## The band gaps of crystals that contain bromine

The 10 crystals that contain bromine in the table below are compared by their band gaps, which were computed with VASP 6.6.1 at the rev-vdW-DF2 level. All calculations were done on structures that had previously been relaxed with PBE. While the other values come from the calculations, the mean atomic mass is fixed by the formula of each crystal.

```json
[
  {"crystal": "Li4BrCl3 (R-3m)", "band gap (eV)": 5.01, "mean atomic mass (u)": 26.75},
  {"crystal": "BaBrCl (P4/nmm)", "band gap (eV)": 4.29, "mean atomic mass (u)": 84.23},
  {"crystal": "CsRbSnBrCl5 (Imm2)", "band gap (eV)": 2.10, "mean atomic mass (u)": 66.03},
  {"crystal": "CsRbSnBr2Cl4 (I-4m2)", "band gap (eV)": 1.91, "mean atomic mass (u)": 70.97},
  {"crystal": "CsRbSnBr4Cl2 (I-4m2)", "band gap (eV)": 1.44, "mean atomic mass (u)": 80.84},
  {"crystal": "CsRbSnBr6 (F-43m)", "band gap (eV)": 1.27, "mean atomic mass (u)": 90.72},
  {"crystal": "Bi4PBrO4 (C2/m)", "band gap (eV)": 0.39, "mean atomic mass (u)": 101.08},
  {"crystal": "Bi4SbBrO4 (C2/m)", "band gap (eV)": 0.00, "mean atomic mass (u)": 110.16},
  {"crystal": "Bi4AsBrO4 (C2/m)", "band gap (eV)": 0.00, "mean atomic mass (u)": 105.47},
  {"crystal": "Zr2Ge2PBr (P4mm)", "band gap (eV)": 0.00, "mean atomic mass (u)": 73.10}
]
```

If the table is split into the 5 crystals that contain chlorine and the others, the mean band gap is 2.95 eV for the first group and 0.33 eV for the second. Crystals with a larger band gap tend to have a lower mean atomic mass, although this is a general tendency and not a strict rule. An example that breaks the trend is CsRbSnBr6, whose band gap of 1.27 eV is larger than the 0.00 eV of Zr2Ge2PBr, but whose mean atomic mass of 90.72 u is higher than the 73.10 u of Zr2Ge2PBr.

These calculations cannot tell whether every one of these crystals can be produced, and some of them are known only as hypothetical structures.